## Calculated mean nearest-neighbour distance and surface energy for films that contain niobium

The table lists the mean nearest-neighbour distance and surface energy of 10 films that contain niobium, all calculated with SevenNet-0 in SevenNet.

\begin{tabular}{lrrrr}
\hline
crystal & crystal structure & film & mean nearest-neighbour distance (Å) & surface energy (J/m²) \\
\hline
NbFeSb(110) & half-Heusler & 10.5 Å & 2.4852 & 1.29 \\
Ta2NbSi6(001) & C222 & 13.2 Å & 2.5583 & 1.56 \\
Ta2NbAl9(100) & C2/m & 12.7 Å & 2.7056 & 1.68 \\
NbC(110) & zinc blende & 10.3 Å & 2.0687 & 1.79 \\
TaNb2P3(11-20) & P-6m2 & 6.7 Å & 2.4843 & 1.88 \\
TaNbC2(11-20) & P-6m2 & 5.5 Å & 2.0724 & 2.02 \\
Hf2NbN3(001) & Immm & 4.7 Å & 2.1520 & 2.42 \\
TaNb2C3(001) & Immm & 14.3 Å & 2.1977 & 2.75 \\
Zr3NbC4(11-20) & R-3m & 8.2 Å & 2.2312 & 2.97 \\
NbW(100) & Cmmm & 9.6 Å & 2.7125 & 3.22 \\
\hline
\end{tabular}

The mean nearest-neighbour distance ranges from 2.0687 Å for NbC(110) to 2.7125 Å for NbW(100). As far as this table goes, the surface energy does not follow the mean nearest-neighbour distance in any clear way. For Ta2NbAl9(100) and NbW(100) the mean nearest-neighbour distance is nearly equal (2.7056 Å, 2.7125 Å), while the surface energy differs markedly (1.68 J/m², 3.22 J/m²).